# Computed values of mean nearest-neighbour distance, static permittivity, electronic permittivity and Debye temperature: crystals of space group Pm

This table contains calculated mean nearest-neighbour distance, static permittivity, electronic permittivity and Debye temperature for 6 crystals of space group Pm. Method: PBEsol. Program: unnamed code.

```
crystal,mean nearest-neighbour distance (Å),static relative permittivity,electronic relative permittivity,elastic Debye temperature (K)
Mg8TeSeS6,2.473,7,4.49,291.4
MgZnCd2S4,2.406,9,5.57,263.1
La2Br5Cl,3.022,10,4.53,195.2
Al7GaP8,2.364,11,8.65,506.6
Si2GeSn3N8,1.835,12,5.54,441.5
Zr2HfSi3N8,1.839,12,6.32,396.4
```

Where the mean nearest-neighbour distance is larger, the static permittivity is mostly lower. The tendency does not hold in every case. Compare La2Br5Cl and Mg8TeSeS6: the former has the larger mean nearest-neighbour distance (3.022 Å against 2.473 Å), but its static permittivity is higher (10 against 7). Of all entries, La2Br5Cl has the largest mean nearest-neighbour distance, 3.022 Å, and Si2GeSn3N8 the smallest mean nearest-neighbour distance, 1.835 Å.